The table below lists the band gap, ionisation energy and surface energy of 17 films that contain oxygen, all calculated with PBEsol in Quantum ESPRESSO 7.5.

```
crystal          crystal structure    film  band gap (eV)  ionisation energy (eV)  surface energy (J/m²)
In2O3(0001)                 P3_121   9.8 Å           0.55                   6.922                    1.4
CuScO2(11-20)             P6_3/mmc   6.4 Å           2.28                   4.389                    1.0
SrNiO3(10-10)               P6_3mc   9.3 Å           1.13                   4.181                    0.6
KY2AgO4(010)                  C2/m   6.8 Å           2.63                   4.096                    0.9
ZrTiO4(100)                   C2/m  12.1 Å           3.09                   7.388                    0.8
La2SO6(001)                   C2/c   4.0 Å           4.19                   5.335                    0.8
Al2CO(11-20)                   R3m   6.5 Å           0.32                   5.003                    1.5
HfO2(100)                 I4_1/amd   6.0 Å           3.97                   6.471                    1.1
SnSiO4(010)                   Cmmm  16.1 Å           1.47                   7.183                    1.3
BaLa2HfO6(001)              P2_1/c   8.7 Å           2.87                   4.013                    1.0
SiO2(010)                   Pna2_1  14.1 Å           3.80                   8.011                    2.0
Ga2O3(0001)                   R-3c  11.2 Å           2.84                   6.915                    1.1
VCrO4(110)                    Cmcm   4.6 Å           0.32                   6.550                    0.4
Zn2SiO4(010)                  Pbam  14.1 Å           1.99                   5.695                    1.0
AlGaO3(11-20)                  R3m   6.2 Å           2.38                   6.841                    1.5
SiCO4(110)                  C222_1   4.4 Å           6.31                   8.582                    0.5
ScZnAlO4(11-20)                R3m   8.1 Å           2.50                   4.970                    0.6
```

Of all entries, SiCO4(110) shows the highest ionisation energy and BaLa2HfO6(001) the lowest. Within this table, the band gap and the ionisation energy show no clear relation to each other. The crystals BaLa2HfO6(001) and Ga2O3(0001) have nearly the same band gap, 2.87 eV and 2.84 eV, yet their ionisation energies differ clearly, at 4.013 eV and 6.915 eV.